In the table that follows, 9 crystals that contain zirconium are listed together with their net spin moment per atom, band gap on the k-point mesh and volume per atom. These values were not measured but calculated, with PBE+U in VASP 6.6.1. A gap below 0.1 eV counts as zero.

| crystal | structure | net moment per atom (μB) | gap on the k-point mesh (eV) | volume per atom (Å³) |
|---|---|---|---|---|
| K2ZrCo2O6 | C2/m | 0.00 | 1.61 | 16.22 |
| NaZr2MnF11 | C2/m | 0.33 | 4.41 | 15.29 |
| Zr2CdFe2F14 | C2/m | 0.00 | 3.97 | 15.23 |
| ZrTlCoF7 | Cmcm | 0.30 | 3.23 | 15.08 |
| KZrCoF7 | Cmcm | 0.30 | 3.28 | 14.66 |
| SrEuZr2O6 | Cmmm | 0.70 | 1.37 | 14.25 |
| Zr2CoCu2F14 | C2/m | 0.16 | 0.43 | 14.08 |
| Zr2NiO5 | Cmcm | 0.00 | 4.09 | 13.65 |
| NaZrNiO4 | Imma | 0.14 | 0.26 | 12.90 |

In this table, knowing the net spin moment per atom of a crystal said little about its band gap on the k-point mesh.